# Calculated maximum atomic spin moment and maximum gap near the Fermi level of point defects in crystals that contain oxygen

For 11 point defects in crystals that contain oxygen, the maximum atomic spin moment and maximum gap near the Fermi level were calculated with PBEsol+D3, using GPAW 26.7.0, and are listed below. The geometries had been relaxed with PBE before the present calculations.

```
crystal    crystal structure                                      defect  max. spin moment of an atom (μB)  max. gap near the Fermi level (eV)
SiO2                  C222_1                                      25% Ga                              0.20                                 4.7
Al3GaO6                   R3                Ga vacancy, cell of 39 atoms                              0.29                                 4.2
Al4SiO8                 C2/m                                     6.25% N                              0.24                                 3.6
Si2N2O                Cmc2_1                  As-doped, cell of 30 atoms                              0.30                                 2.8
SiGeO4                  P2/c                Ge vacancy, cell of 23 atoms                              0.36                                 2.7
LiCuPO4                  P-1                   F-doped, cell of 28 atoms                              0.56                                 2.5
ZnBeO2                 I-42d                Zn vacancy, cell of 31 atoms                              0.28                                 2.2
AlGa2InO6                 R3                In vacancy, cell of 39 atoms                              0.30                                 2.1
NaGaSi2O6               C2/c                                      25% Sb                              0.18                                 1.9
MgZn2O3               Cmc2_1  Zn vacancy (site 2 of 2), cell of 23 atoms                              0.26                                 1.5
NaNO3                   R-3c                  Hg-doped, cell of 40 atoms                              0.34                                 1.5
```

No consistent trend connects the maximum atomic spin moment with the maximum gap near the Fermi level here.